## The maximum shift of a host atom and outward shift of the neighbours of point defects in crystals that contain silicon

The values in the table below are the maximum shift of a host atom and outward shift of the neighbours of 9 point defects in crystals that contain silicon, calculated with PBE using Quantum ESPRESSO.

| crystal | crystal structure | defect | max. shift of a host atom (Å) | mean outward shift of neighbours (Å) |
|---|---|---|---|---|
| Si2GeSn | P3m1 | Sn vacancy, cell of 35 atoms | 2.6 | −0.79 |
| Si14GeSn | Amm2 | Si vacancy (site 1 of 7), cell of 31 atoms | 1.3 | −0.35 |
| Si3N4 | P6_3/m | N-on-Si antisite, cell of 28 atoms | 0.2 | −0.03 |
| CdSiN2 | R3m | Cd vacancy, cell of 27 atoms | 0.2 | −0.11 |
| CaAl2Si2 | P-3m1 | Al-on-Ca antisite, +1% biaxial strain in the (0001) plane, cell of 30 atoms | 0.1 | −0.14 |
| LaFeSi | P4/nmm | Fe vacancy, cell of 23 atoms | 0.1 | −0.10 |
| Ti4Si3Ge | Cmmm | Ge-on-Si antisite (next to 2 Ge, 2 Si and 8 Ti), cell of 32 atoms | 0.1 | 0.03 |
| VNiSi | half-Heusler | V-on-Ni antisite, cell of 24 atoms | 0.0 | 0.01 |
| WMoSi2 | P-6m2 | Mo-on-W antisite, cell of 36 atoms | 0.0 | −0.01 |

Of all the crystals in the table, the Ge-on-Si antisite in Ti4Si3Ge has the largest outward shift of the neighbours, at 0.03 Å, while the Sn vacancy in Si2GeSn has the smallest, at −0.79 Å. The maximum shift of a host atom tends to move opposite to the outward shift of the neighbours, in the sense that crystals whose outward shift of the neighbours is larger mostly have a smaller maximum shift of a host atom. The N-on-Si antisite in Si3N4 and the Al-on-Ca antisite in CaAl2Si2 go against the trend. With an outward shift of the neighbours of −0.03 Å, the N-on-Si antisite in Si3N4 lies above the Al-on-Ca antisite in CaAl2Si2 at −0.14 Å, while its maximum shift of a host atom is larger, at 0.2 Å against 0.1 Å.